**Calculated mean nearest-neighbour distance, surface energy and density of states near the Fermi level of films with (10-10) faces**

The following table gives calculated values of mean nearest-neighbour distance, surface energy and density of states near the Fermi level for 15 films with (10-10) faces. The calculations were carried out in VASP 6.6.1 at the r2SCAN level.

| crystal | crystal structure | film | mean nearest-neighbour distance (Å) | surface energy (J/m²) | DOS within 0.2 eV of the Fermi level (states/eV per atom) |
|---|---|---|---|---|---|
| Mg2Sc(10-10) | P6_3/mmc | 11.1 Å | 3.1612 | 0.9 | 1.124 |
| BaMg2(10-10) | P6_3/mmc | 17.0 Å | 3.3390 | 0.5 | 0.856 |
| LaInPt(10-10) | P-62m | 13.2 Å | 2.9001 | 1.2 | 0.743 |
| NbW2(10-10) | CdI2 type | 15.6 Å | 2.6830 | 3.5 | 0.648 |
| YGaPt(10-10) | P-62m | 12.6 Å | 2.7268 | 1.6 | 0.634 |
| Ta2C(10-10) | CdI2 type | 10.7 Å | 2.1551 | 3.8 | 0.568 |
| TiMoC2(10-10) | R-3m | 3.5 Å | 2.0325 | 2.8 | 0.552 |
| PdTe(10-10) | NiAs type | 7.2 Å | 2.7341 | 0.4 | 0.498 |
| ZrVN2(10-10) | R-3m | 3.6 Å | 1.9873 | 2.1 | 0.452 |
| AgPtBi2(10-10) | P-3m1 | 7.7 Å | 2.7914 | 0.6 | 0.401 |
| NbN(10-10) | NiAs type | 10.1 Å | 2.1792 | 2.2 | 0.385 |
| ScAgGe(10-10) | P-62m | 13.8 Å | 2.6888 | 1.4 | 0.380 |
| HfTi2CN2(10-10) | P-3m1 | 8.0 Å | 2.0338 | 3.1 | 0.376 |
| Pd2As(10-10) | P-62m | 5.8 Å | 2.5113 | 1.0 | 0.326 |
| WB2(10-10) | P6_3/mmc | 10.1 Å | 1.9021 | 3.3 | 0.206 |

As a rule, though not without exceptions, the crystals with a higher surface energy are those with a smaller mean nearest-neighbour distance. Not all crystals follow the trend, as NbW2(10-10) and ZrVN2(10-10) show. The surface energy is higher for NbW2(10-10) (3.5 J/m² versus 2.1 J/m²), but the mean nearest-neighbour distance of NbW2(10-10), 2.6830 Å, is larger than that of ZrVN2(10-10), 1.9873 Å. The mean nearest-neighbour distance of BaMg2(10-10), 3.3390 Å, is the largest in the set, whereas that of WB2(10-10), 1.9021 Å, is the smallest.